**A table of crystals that contain gallium with their density of states near the Fermi level, mean nearest-neighbour distance and density**

The table below lists the density of states near the Fermi level, mean nearest-neighbour distance and density of 11 crystals that contain gallium, as calculated with rev-vdW-DF2 in VASP. The mean atomic mass is given for reference. It is determined by the formula rather than by the calculations.

| crystal | structure | DOS within 0.2 eV of the Fermi level (states/eV per atom) | mean nearest-neighbour distance (Å) | density (g/cm³) | mean atomic mass (u) |
|---|---|---|---|---|---|
| Ga2PN | Amm2 | 0.0 | 1.96 | 4.498 | 46 |
| Al2Ga2AsN3 | P3m1 | 0.1 | 1.99 | 4.538 | 39 |
| Ga2SbF | P-6m2 | 0.2 | 2.44 | 4.668 | 70 |
| GaBSbP | R3m | 0.4 | 2.19 | 5.181 | 58 |
| CsGaO2 | P4/mmm | 0.2 | 2.22 | 5.361 | 59 |
| GaB3Sb2N2 | R3m | 0.1 | 1.82 | 5.576 | 47 |
| AlGa3Sb2N2 | Cm | 0.2 | 2.15 | 5.622 | 63 |
| Ga4C | P-43m | 0.3 | 2.05 | 5.904 | 58 |
| Ga2Ge2Te5 | R3m | 0.3 | 2.81 | 6.226 | 103 |
| Ga3BiTe4Se2 | R3m | 0.3 | 2.81 | 6.724 | 109 |
| TaGa2Ni | I4/mmm | 1.2 | 2.70 | 10.702 | 95 |

A higher mean atomic mass is generally accompanied by a larger mean nearest-neighbour distance in this table. One exception is GaB3Sb2N2. Its mean atomic mass of 47 u exceeds the 39 u of Al2Ga2AsN3, while its mean nearest-neighbour distance, at 1.82 Å, is smaller than that of Al2Ga2AsN3, at 1.99 Å.